### Crystals that contain thallium, computed band gap and volume per atom

Below are 8 crystals that contain thallium. For each, band gap and volume per atom were calculated with r2SCAN, using the unnamed code.

| crystal | structure | band gap (eV) | volume per atom (Å³) |
|---|---|---|---|
| Tl2I | antifluorite | 0.0 | 45.30 |
| SrTlBr3 | cubic perovskite | 3.6 | 41.15 |
| Tl2Br | cubic Laves | 0.0 | 32.80 |
| Cs3Tl2Cl9 | R-3c | 2.6 | 31.97 |
| TlBi2 | P6/mmm | 0.0 | 31.93 |
| TlBr | CsCl type | 2.4 | 31.91 |
| TlPbF3 | cubic perovskite | 1.9 | 21.81 |
| ScTl2Co3 | P6/mmm | 0.0 | 16.90 |

In this table, the volume per atom does not follow the band gap in any clear way.